### Results for point defects in crystals that contain oxygen, substitution energy and distance to the site's neighbours

With vdW-DF3-opt2 in Quantum ESPRESSO, the substitution energy and distance to the site's neighbours were calculated for 7 point defects in crystals that contain oxygen. The results are listed in the table.

| crystal | crystal structure | defect | substitution energy (eV) | mean distance to neighbours (Å) |
|---|---|---|---|---|
| SrO | rock salt | Ca-doped, cell of 32 atoms | -0.247 | 2.50 |
| LiTaO3 | R3c | B-doped, cell of 40 atoms | 4.005 | 2.16 |
| AlAgO2 | P6_3/mmc | Au-doped, cell of 32 atoms | 0.173 | 2.08 |
| TiO2 | I4_1/amd | Pt-doped, cell of 30 atoms | 8.986 | 2.00 |
| SrTiO3 | I4/mcm | Cu-doped, cell of 40 atoms | 9.665 | 1.96 |
| ZnO | wurtzite | Ta-doped, cell of 36 atoms | 0.661 | 1.89 |
| In2Ge2O7 | C2/m | Si-doped, cell of 33 atoms | -3.688 | 1.65 |

The substitution energy and the distance to the site's neighbours are not related in any clear way here. Of all entries, the substitution energy of Cu-doped SrTiO3 is highest (9.665 eV). That of Si-doped In2Ge2O7 is lowest (-3.688 eV). Neutral defects are considered. The energies are for atoms exchanged with the pure elements.